For 9 crystals of space group Cm that contain aluminium, I calculated the volume per atom and band gap with PBE in VASP 6.6.1, and the results are in the table below. The average atomic mass column needs no calculation beyond the formula itself. Compared with measurements, volumes from PBE are usually slightly too large, and the densities correspondingly slightly too small.

<table>
<tr><th>crystal</th><th>mean atomic mass (u)</th><th>volume per atom (Å³)</th><th>band gap (eV)</th></tr>
<tr><td>ScAl4GaN6</td><td>25.55</td><td>11.4</td><td>3.37</td></tr>
<tr><td>AlInP2</td><td>50.94</td><td>23.4</td><td>1.65</td></tr>
<tr><td>AlGa4Sb2P3</td><td>64.23</td><td>24.1</td><td>0.49</td></tr>
<tr><td>AlIn3As2P2</td><td>72.90</td><td>26.3</td><td>0.36</td></tr>
<tr><td>Ti2NbAl8</td><td>36.77</td><td>16.1</td><td>0.00</td></tr>
<tr><td>Al5In3P4N4</td><td>41.21</td><td>16.9</td><td>0.00</td></tr>
<tr><td>Al3Co2Ag</td><td>51.11</td><td>13.6</td><td>0.00</td></tr>
<tr><td>AlIn3Sb2As2</td><td>95.60</td><td>31.4</td><td>0.00</td></tr>
<tr><td>AlIn5As3N3</td><td>72.32</td><td>20.7</td><td>0.00</td></tr>
</table>

Broadly speaking, a crystal with a higher mean atomic mass also has a larger volume per atom, but the pattern is not strict. Al3Co2Ag and Al5In3P4N4 go the other way. The mean atomic mass is 51.11 u for Al3Co2Ag and 41.21 u for Al5In3P4N4, so higher for Al3Co2Ag, but the volume per atom of Al3Co2Ag is smaller, 13.6 Å³ against 16.9 Å³.